The table lists electron affinity and minimum direct gap for 6 films that contain zinc. All values were obtained from PBE calculations in SIESTA. Crystal structures were relaxed beforehand with r2SCAN.

| crystal | crystal structure | film | electron affinity (eV) | minimum direct gap (eV) |
|---|---|---|---|---|
| ZnCdSeS(11-20) | R3m | 6.0 Å | 3.771 | 2.07 |
| Zn2SeS(11-20) | P3m1 | 9.7 Å | 3.213 | 2.56 |
| MgZn3Cd2O6(10-10) | P31m | 15.3 Å | 4.474 | 1.09 |
| Zn5Te4Se(11-20) | R3m | 6.4 Å | 3.471 | 2.08 |
| ZnHg2TeS2(100) | Imm2 | 4.3 Å | 3.470 | 2.05 |
| Zn5TeSe2S2(100) | Imm2 | 4.0 Å | 2.740 | 2.33 |

With 2.56 eV, the minimum direct gap of Zn2SeS(11-20) is the largest in the set. At the other end, MgZn3Cd2O6(10-10) has 1.09 eV. Where the minimum direct gap is larger, the electron affinity is usually smaller. Compared with ZnHg2TeS2(100), ZnCdSeS(11-20) has a larger minimum direct gap (2.07 eV versus 2.05 eV) and yet a larger electron affinity (3.771 eV versus 3.470 eV).